**Computed values for films with (11-20) faces: minimum direct gap, electron affinity and ionisation energy**

Here we turn to 10 films with (11-20) faces, whose minimum direct gap, electron affinity and ionisation energy were calculated with vdW-DF. All calculations were made in SIESTA, and the table below sets out the results. A word on the structures: they were relaxed with PBEsol before the calculations reported here.

| crystal | crystal structure | film | minimum direct gap (eV) | electron affinity (eV) | ionisation energy (eV) |
|---|---|---|---|---|---|
| K4PdPt(11-20) | R-3m | 8.0 Å | 0.689 | 1.829 | 2.52 |
| Na3LiS4(11-20) | P-6m2 | 10.8 Å | 1.287 | 2.864 | 4.11 |
| AlGaSbP(11-20) | – | 8 Å, Sb at the surface | 0.597 | 3.876 | 4.13 |
| GaAlN2(11-20) | P3m1 | 4.7 Å | 1.695 | 3.792 | 5.49 |
| B2PN(11-20) | R3m | 5.8 Å | 1.289 | 4.223 | 5.51 |
| MgZn3O4(11-20) | P3m1 | 4.9 Å | 2.212 | 3.438 | 5.64 |
| NaInSe2(11-20) | R-3m | 4.0 Å | 2.361 | 3.298 | 5.66 |
| InGaZnO4(11-20) | R3m | 6.6 Å | 1.834 | 4.716 | 6.47 |
| AlInO3(11-20) | R3c | 10.3 Å | 1.947 | 4.751 | 6.70 |
| ZnGeO3(11-20) | R-3 | 7.5 Å | 2.138 | 5.058 | 7.19 |

The electron affinity spans a range from 1.829 eV for K4PdPt(11-20) up to 5.058 eV for ZnGeO3(11-20). As a broad tendency, the crystals with the higher ionisation energy are also those with the larger electron affinity, but the tendency admits exceptions. One departure from the rule is found in NaInSe2(11-20), whose ionisation energy of 5.66 eV is higher than the 4.13 eV of AlGaSbP(11-20), while its electron affinity of 3.298 eV is smaller than the 3.876 eV of AlGaSbP(11-20). The 4 crystals that contain oxygen have a mean electron affinity of 4.491 eV, the others one of 3.314 eV.